This table holds calculated values for 14 crystals of three elements. It gives their volume per atom, elastic constant C12 and elastic constant C11. SevenNet-0 in SevenNet was used.

| crystal | volume per atom (Å³) | C12 (GPa) | C11 (GPa) |
|---|---|---|---|
| CsCdBr3 (cubic perovskite) | 35.4 | 17 | 44 |
| ErHgSn (half-Heusler) | 27.2 | 59 | 66 |
| Ga2AsP (P-4m2) | 22.1 | 39 | 108 |
| Hf3AlC (Pm-3m) | 18.1 | 75 | 240 |
| Zr2TiC (P6_3/mmc) | 17.4 | 83 | 180 |
| V6SnSb (Pm-3) | 15.2 | 122 | 210 |
| Ba3V2O7 (I4/mmm) | 14.7 | 61 | 147 |
| Al3AsN2 (P3m1) | 13.5 | 69 | 170 |
| Mn2Ni3Pt3 (P4mm) | 13.1 | 156 | 236 |
| ZrSi2C3 (P6_3mc) | 12.3 | 125 | 312 |
| CoRuSi2 (P4/mmm) | 11.8 | 165 | 239 |
| Zr3CrN4 (Pm-3m) | 11.6 | 160 | 528 |
| Ta2CO (P-6m2) | 11.3 | 139 | 289 |
| TaVC2 (P4/mmm) | 10.2 | 308 | 455 |

Crystals with a larger volume per atom mostly have a lower elastic constant C12. Hf3AlC is an exception. Its volume per atom is larger than that of Ba3V2O7 (18.1 Å³ against 14.7 Å³). But its elastic constant C12 is higher: 75 GPa against 61 GPa. The volume per atom is largest for CsCdBr3 (35.4 Å³) and smallest for TaVC2 (10.2 Å³).